The density of states near the Fermi level and mean nearest-neighbour distance given here for 12 crystals that contain antimony were obtained by calculation, using LDA as implemented in CP2K 2026.2. The mean atomic mass in the table is not a result of the calculations. It follows directly from the chemical formula.

```
crystal            DOS within 0.2 eV of the Fermi level (states/eV per atom)  mean atomic mass (u)  mean nearest-neighbour distance (Å)
Ga3InBSb5 (R3m)                                                          0.1                  94.4                                 2.53
In2BSb2As (I-4m2)                                                        0.1                  93.1                                 2.48
GaB2SbN4 (Amm2)                                                          0.1                  33.6                                 1.69
Cd4Sb2Se (P-6m2)                                                         0.2                 110.3                                 2.70
GaSbTe2Se (R3m)                                                          0.2                 105.1                                 2.82
Ga3Sb2As2N3 (R3m)                                                        0.2                  64.5                                 2.08
InBSbAs (R3m)                                                            0.4                  80.6                                 2.27
Mn2SbBr (R3m)                                                            0.5                  77.9                                 2.50
Mo2SbP (P-6m2)                                                           0.6                  86.2                                 2.50
ZrSb (rock salt)                                                         0.6                 106.5                                 2.87
Al3InSb4 (Pmm2)                                                          0.6                  85.4                                 2.70
Co2SbP (P-6m2)                                                           0.7                  67.7                                 2.34
```

Crystals with a higher mean atomic mass mostly have a larger mean nearest-neighbour distance as well, though not in every case. In2BSb2As and Al3InSb4 go against this tendency. The mean atomic mass of In2BSb2As (93.1 u) is higher than that of Al3InSb4 (85.4 u), yet its mean nearest-neighbour distance (2.48 Å) is smaller than the mean nearest-neighbour distance of Al3InSb4 (2.70 Å). The mean nearest-neighbour distance ranges from 1.69 Å for GaB2SbN4 to 2.87 Å for ZrSb.